The table below gathers 7 point defects in crystals that contain zinc and gives their distance to the site's neighbours, change in volume per atom and maximum gap near the Fermi level, all calculated with r2SCAN in VASP.

| crystal | crystal structure | defect | mean distance to neighbours (Å) | change in volume (%) | max. gap near the Fermi level (eV) |
|---|---|---|---|---|---|
| K4ZnAsP | R3m | Ba-doped, cell of 28 atoms | 3.73 | 0.03 | 1.2 |
| ZnTe | P6_422 | 8.33% As | 2.45 | −2.12 | 0.9 |
| ZnGeAs2 | I-42d | 12.5% Cu | 2.36 | −0.79 | 0.5 |
| Mg2ZnO3 | P-6m2 | In-doped, cell of 48 atoms | 2.15 | 2.26 | 2.2 |
| ZnO | rock salt | 12.5% N | 2.10 | −0.14 | 1.1 |
| Mg4ZnO5 | C2/m | Al-doped, cell of 30 atoms | 1.97 | 1.42 | 4.0 |
| ZnF2 | rutile | Al-doped, cell of 24 atoms | 1.83 | 0.49 | 4.1 |

Broadly speaking, a larger distance to the site's neighbours goes hand in hand with a smaller maximum gap near the Fermi level in this table. The comparison between Ba-doped K4ZnAsP and ZnGeAs2 with 12.5% Cu breaks the pattern. The distance to the site's neighbours is 3.73 Å for Ba-doped K4ZnAsP and 2.36 Å for ZnGeAs2 with 12.5% Cu, but the maximum gap near the Fermi level of Ba-doped K4ZnAsP, 1.2 eV, is larger than the 0.5 eV found for ZnGeAs2 with 12.5% Cu. At one end of the range stands Ba-doped K4ZnAsP, whose distance to the site's neighbours of 3.73 Å is the largest here. At the other end is Al-doped ZnF2, with 1.83 Å.